Calculated outward shift of the neighbours and maximum shift of a host atom of point defects in crystals that contain silicon

Below are outward shift of the neighbours and maximum shift of a host atom for 9 point defects in crystals that contain silicon. These are calculated values, obtained with PBEsol in GPAW.

| crystal | crystal structure | defect | mean outward shift of neighbours (Å) | max. shift of a host atom (Å) |
|---|---|---|---|---|
| Si7Ge5 | P3m1 | Ge vacancy (site 1 of 5), cell of 35 atoms | −0.42 | 0.464 |
| SiGe9 | R3m | Ge vacancy (site 2 of 9), cell of 29 atoms | −0.41 | 0.448 |
| Si3Ge | Pm | Si vacancy (site 1 of 9), cell of 23 atoms | −0.14 | 0.416 |
| TiTaMo2Si8 | C222 | Mo vacancy, cell of 23 atoms | −0.04 | 0.169 |
| SiGe4Sn | Cm | Sn-on-Ge antisite (site 8 of 8), cell of 36 atoms | 0.12 | 0.135 |
| TiSi2 | Fddd | Si vacancy, cell of 35 atoms | −0.03 | 0.112 |
| Si2GeN4 | P2_1/m | Si-on-Ge antisite, cell of 28 atoms | −0.08 | 0.084 |
| CoNiSi4 | R-3m | Co-on-Si antisite (4-fold site), cell of 24 atoms | 0.04 | 0.062 |
| SiGe6Sn | P3m1 | Ge-on-Si antisite, cell of 32 atoms | 0.03 | 0.036 |

The outward shift of the neighbours and the maximum shift of a host atom tend to move in opposite directions in this table. An exception: the Sn-on-Ge antisite in SiGe4Sn has a larger outward shift of the neighbours than the Si-on-Ge antisite in Si2GeN4 (0.12 Å against −0.08 Å), yet its maximum shift of a host atom of 0.135 Å is larger than the 0.084 Å of the Si-on-Ge antisite in Si2GeN4. The largest outward shift of the neighbours is found for the Sn-on-Ge antisite in SiGe4Sn, with 0.12 Å. The smallest is found for the Ge vacancy in Si7Ge5, with −0.42 Å.